# A comparison of formation energy and mean nearest-neighbour distance across crystals of space group P4/mmm

Here we consider 11 crystals of space group P4/mmm and report their formation energy and mean nearest-neighbour distance, which were calculated at the SevenNet-l3i5+D3(BJ) level with SevenNet.

| crystal | formation energy (eV/atom) | mean nearest-neighbour distance (Å) |
|---|---|---|
| NaN3 | -0.18 | 1.56 |
| LaYAl2O6 | -3.37 | 2.02 |
| NaTa3Zn2O10 | -2.11 | 2.05 |
| Sr2NbAlO6 | -2.99 | 2.09 |
| SrCaTi2O6 | -3.20 | 2.10 |
| Sr2HfTiO6 | -3.33 | 2.15 |
| CsNaTa2O6 | -2.57 | 2.16 |
| Ba2ZrTiO6 | -3.24 | 2.20 |
| Ba2SrSn3O9 | -2.31 | 2.23 |
| BaSrHf2O6 | -3.47 | 2.24 |
| K2CdBr2F2 | -2.11 | 2.60 |

At one end of the range stands NaN3, with a formation energy of -0.18 eV/atom, and at the other BaSrHf2O6, with -3.47 eV/atom. Knowing the formation energy of a crystal in this set says little about its mean nearest-neighbour distance. If we separate the 3 crystals that contain sodium from the rest, their mean formation energy is -1.62 eV/atom, against -3.00 eV/atom for the others.